### Formation energy, Fermi velocity and volume per atom calculated for crystals of two elements

Using Quantum ESPRESSO with rev-vdW-DF2, we computed the formation energy, Fermi velocity and volume per atom of 11 crystals of two elements, and the table reports the results.

| crystal | structure | formation energy (eV/atom) | mean Fermi velocity (×10⁵ m/s) | volume per atom (Å³) |
|---|---|---|---|---|
| HgI | rock salt | -0.32 | 6.502 | 33.633 |
| NbTe2 | CdI2 type | -0.41 | 4.315 | 26.691 |
| MoTe2 | CdI2 type | -0.05 | 3.259 | 25.697 |
| AsS | wurtzite | 0.30 | 3.695 | 24.374 |
| PdBr2 | R-3m | -0.36 | 2.290 | 23.937 |
| AuCl | I4/mmm | 0.02 | 6.215 | 21.424 |
| NbS2 | R-3m | -1.17 | 4.344 | 19.654 |
| TaS2 | R-3m | -1.18 | 5.192 | 19.633 |
| AsS | rock salt | 0.08 | 11.642 | 19.193 |
| TaC | P6_3/mmc | -0.48 | 6.509 | 13.044 |
| HS | rock salt | 1.01 | 8.630 | 9.642 |

Among these crystals, HS has the highest formation energy, 1.01 eV/atom, and TaS2 the lowest, -1.18 eV/atom. The data give no clear sign that the Fermi velocity depends on the formation energy.